A table of density of states near the Fermi level and Fermi velocity for crystals that contain aluminium

We calculated the density of states near the Fermi level and Fermi velocity of 6 crystals that contain aluminium with LDA, using FLEUR MaX-R8.1, and list them in the table. Before these calculations, the structures were relaxed with PBE, which is not the method used for the values themselves. The mean atomic mass in the table is not a result of the calculations but follows directly from the formula.

| crystal | DOS within 0.2 eV of the Fermi level (states/eV per atom) | mean Fermi velocity (×10⁵ m/s) | mean atomic mass (u) |
|---|---|---|---|
| AlRhRu (I4mm) | 1.38 | 2.511 | 77 |
| AlSb (rock salt) | 0.59 | 8.663 | 74 |
| Al2Pb (Immm) | 0.49 | 11.986 | 87 |
| Al3Ni (Cu3Au type) | 0.46 | 7.377 | 35 |
| AlAs (rock salt) | 0.43 | 7.367 | 51 |
| AlP (rock salt) | 0.35 | 6.577 | 29 |

Of the crystals in the table, AlRhRu has the highest density of states near the Fermi level, at 1.38 states/eV per atom, while AlP has the lowest, at 0.35 states/eV per atom. On the whole, the density of states near the Fermi level is higher where the mean atomic mass is higher, although the rule is not strict. Al2Pb and AlRhRu provide a counterexample. The mean atomic mass of Al2Pb is higher (87 u against 77 u), but the density of states near the Fermi level of Al2Pb is lower (0.49 states/eV per atom against 1.38 states/eV per atom). Going down the group in the series AlP 0.35 states/eV per atom, AlAs 0.43 states/eV per atom, AlSb 0.59 states/eV per atom, the density of states near the Fermi level increases steadily.